Calculated density of states near the Fermi level and mean nearest-neighbour distance are given for 12 crystals of four elements. The calculations used PBE+D3(BJ) and were run in VASP 6.6.1. Mean atomic masses follow from the formula of each crystal and are not results of the calculations.

| crystal | structure | DOS within 0.2 eV of the Fermi level (states/eV per atom) | mean atomic mass (u) | mean nearest-neighbour distance (Å) |
|---|---|---|---|---|
| VWSe2N2 | P4/mmm | 0.669 | 70 | 2.21 |
| TiReSeS3 | P3m1 | 0.656 | 68 | 2.42 |
| ZrHfNbTe6 | P3m1 | 0.495 | 125 | 2.85 |
| VGaSe2S2 | Pm | 0.483 | 57 | 2.39 |
| ZrTiPTe2 | C2/m | 0.454 | 85 | 2.64 |
| TaMoSe3S | P3m1 | 0.442 | 91 | 2.52 |
| SiGeP2Cl2 | Pmm2 | 0.379 | 39 | 2.27 |
| TaSnSe2S2 | C2/m | 0.341 | 87 | 2.56 |
| NbWI2N2 | Cm | 0.322 | 93 | 2.31 |
| GaSbTeSe2 | Pm | 0.316 | 95 | 2.74 |
| In2TeSeS | R3m | 0.261 | 94 | 2.77 |
| Pt2TeSe2S | Pm | 0.260 | 118 | 2.49 |

Of the crystals listed, ZrHfNbTe6 has the largest mean nearest-neighbour distance, at 2.85 Å, and VWSe2N2 the smallest, at 2.21 Å. Crystals with a larger mean nearest-neighbour distance tend to have a higher mean atomic mass as well, though not in every case. ZrTiPTe2 and NbWI2N2 do not follow this tendency. ZrTiPTe2 has the larger mean nearest-neighbour distance (2.64 Å against 2.31 Å), but its mean atomic mass (85 u) is lower than that of NbWI2N2 (93 u). It is not shown here that all of these crystals are obtainable. Several may exist only on paper.